We calculated the ionisation energy and minimum direct gap of 7 films that contain arsenic. The calculations used r2SCAN+D3(BJ) and were run in GPAW 26.7.0. Relaxation of the structures was done earlier, with r2SCAN.

```json
[
  {"crystal": "Al3As2P(11-20)", "crystal structure": "P3m1", "film": "7.9 Å", "ionisation energy (eV)": 5.77, "minimum direct gap (eV)": 1.8},
  {"crystal": "AlGa2As2P(010)", "crystal structure": "Imm2", "film": "7.9 Å", "ionisation energy (eV)": 5.48, "minimum direct gap (eV)": 1.8},
  {"crystal": "GaInAs2(11-20)", "crystal structure": "R3m", "film": "4.2 Å", "ionisation energy (eV)": 5.45, "minimum direct gap (eV)": 2.1},
  {"crystal": "BAs(110)", "crystal structure": "zinc blende", "film": "8.5 Å", "ionisation energy (eV)": 5.42, "minimum direct gap (eV)": 1.6},
  {"crystal": "AlGa4As5(010)", "crystal structure": "Cm", "film": "8.1 Å", "ionisation energy (eV)": 5.34, "minimum direct gap (eV)": 1.6},
  {"crystal": "AlIn2As3(100)", "crystal structure": "I-4m2", "film": "10.5 Å", "ionisation energy (eV)": 5.20, "minimum direct gap (eV)": 1.3},
  {"crystal": "AlGa2SbAs2(100)", "crystal structure": "I-4m2", "film": "8.2 Å", "ionisation energy (eV)": 5.02, "minimum direct gap (eV)": 1.1}
]
```

Crystals with a higher ionisation energy mostly have a larger minimum direct gap as well. Al3As2P(11-20) and GaInAs2(11-20) break the tendency. With 5.77 eV, Al3As2P(11-20) has a higher ionisation energy than GaInAs2(11-20), which has 5.45 eV. Yet the minimum direct gap of Al3As2P(11-20), 1.8 eV, is smaller than that of GaInAs2(11-20), 2.1 eV. At the top of the range in minimum direct gap is GaInAs2(11-20), with 2.1 eV. At the bottom is AlGa2SbAs2(100), with 1.1 eV.